For each of 11 crystals that contain thorium, the table gives the band gap, density, volume per atom and formation energy as calculated with r2SCAN+D3(BJ) in the unnamed code.

\begin{tabular}{lrrrrr}
\hline
crystal & structure & band gap (eV) & density (g/cm³) & volume per atom (Å³) & formation energy (eV/atom) \\
\hline
ThPt2Ge2 & P4/nmm & 0.00 & 13.563 & 18.79 & -0.999 \\
ThAg2 & P6/mmm & 0.00 & 11.062 & 22.40 & -0.148 \\
ThLaAg4 & P6/mmm & 0.00 & 9.620 & 23.09 & -0.189 \\
ThTe3 & P2\_1/m & 0.73 & 7.125 & 35.83 & -1.153 \\
ThSiO4 & I4\_1/amd & 5.64 & 6.698 & 13.39 & -3.659 \\
ThSe2S & Pm & 1.47 & 6.241 & 28.07 & -1.669 \\
ThTe2I2 & C2/m & 1.06 & 6.087 & 40.43 & -1.328 \\
Th2Se3S3 & Pm & 1.85 & 6.013 & 27.52 & -1.704 \\
Th2SeS5 & Pm & 1.88 & 5.540 & 26.35 & -1.811 \\
ThCaBr6 & Pmma & 2.59 & 5.337 & 29.23 & -2.280 \\
ThS3 & P2\_1/m & 2.23 & 5.324 & 25.59 & -1.848 \\
\hline
\end{tabular}

The density is highest for ThPt2Ge2 (13.563 g/cm³) and lowest for ThS3 (5.324 g/cm³). The density and the band gap tend to move in opposite directions in this set. An exception to this is ThSiO4. Its density (6.698 g/cm³) is higher than that of Th2Se3S3 (6.013 g/cm³), yet its band gap (5.64 eV) is larger than the 1.85 eV of Th2Se3S3. I split the table into the 4 crystals that contain sulfur and the others. The mean density is 5.779 g/cm³ in the first group and 8.499 g/cm³ in the second.